Using VASP 6.6.1 with LDA, we obtained the work function and density of states near the Fermi level of 13 films with (10-10) faces, listed below. The geometries used here come from earlier relaxations with r2SCAN.

| crystal | crystal structure | film | work function (eV) | DOS within 0.2 eV of the Fermi level (states/eV per atom) |
|---|---|---|---|---|
| CoS(10-10) | NiAs type | 8.6 Å | 5.48 | 1.00 |
| Ta2NbC3(10-10) | P-3m1 | 10.9 Å | 4.48 | 0.43 |
| LiC6(10-10) | P6/mmm | 7.5 Å | 5.75 | 0.32 |
| TiMoC2(10-10) | R-3m | 5.3 Å | 4.44 | 0.58 |
| Hf2TiC3(10-10) | P-3m1 | 5.5 Å | 4.04 | 0.53 |
| VMoN2(10-10) | P-3m1 | 9.6 Å | 4.72 | 0.50 |
| RhPb(10-10) | P6/mmm | 16.4 Å | 4.41 | 0.54 |
| Zr2TaC3(10-10) | P-3m1 | 8.4 Å | 3.85 | 0.41 |
| HfAl2(10-10) | P6_3/mmc | 13.5 Å | 4.09 | 0.46 |
| ZrHfSn(10-10) | P-62m | 20.0 Å | 4.06 | 0.82 |
| AgPtBi2(10-10) | P-3m1 | 11.5 Å | 4.34 | 0.43 |
| TiMoN2(10-10) | P-3m1 | 9.8 Å | 4.54 | 0.44 |
| Ti3Al2Mo(10-10) | P-3m1 | 15.4 Å | 4.12 | 0.71 |

Among these crystals, CoS(10-10) has the highest density of states near the Fermi level (1.00 states/eV per atom) and LiC6(10-10) the lowest (0.32 states/eV per atom). Across these crystals, the density of states near the Fermi level gives little guide to the work function.